Minimum optical phonon frequency, bulk modulus, maximum zone-centre phonon frequency without LO shift and density for crystals that contain ruthenium: calculated values

Here we have 9 crystals that contain ruthenium. Their minimum optical phonon frequency, bulk modulus, maximum zone-centre phonon frequency without LO shift and density were computed with SevenNet-l3i5, using SevenNet.

```
crystal     structure  min. optical phonon at Γ (cm⁻¹)  bulk modulus (GPa)  max. phonon at Γ, no LO shift (cm⁻¹)  density (g/cm³)
CaRuSeO2       P4/mmm                          −154.98                 102                                521.70              5.1
VRuO4            Cmmm                           102.08                 183                                558.14              5.6
LaFe2RuO6          R3                            99.73                 136                                513.77              6.1
RuGeO4           Cmmm                           105.95                 224                                699.24              6.3
Al4Co2RhRu     I4/mmm                           132.73                 202                                345.94              7.1
BaRu2SnO6      P4/mmm                           −56.86                 168                                574.62              7.1
NiRu3Si3Ge         Pm                           103.62                 191                                401.62              7.8
TiNbAl2Ru4       R-3m                            82.75                 203                                288.20              8.5
Fe7Ru           Im-3m                            19.84                 138                                251.23              8.8
```

For the bulk modulus, the extremes are RuGeO4 (224 GPa) and CaRuSeO2 (102 GPa). The bulk modulus and the minimum optical phonon frequency move in the same direction for most of these crystals, with a higher bulk modulus generally meaning a higher minimum optical phonon frequency. The tendency does not hold for BaRu2SnO6 and LaFe2RuO6. The bulk modulus is 168 GPa for BaRu2SnO6 and 136 GPa for LaFe2RuO6, while the minimum optical phonon frequency is −56.86 cm⁻¹ and 99.73 cm⁻¹ respectively, so the minimum optical phonon frequency of BaRu2SnO6 is lower. Keep in mind that the table lists imaginary frequencies as negative numbers. If one shows up, the structure is not stable as it stands.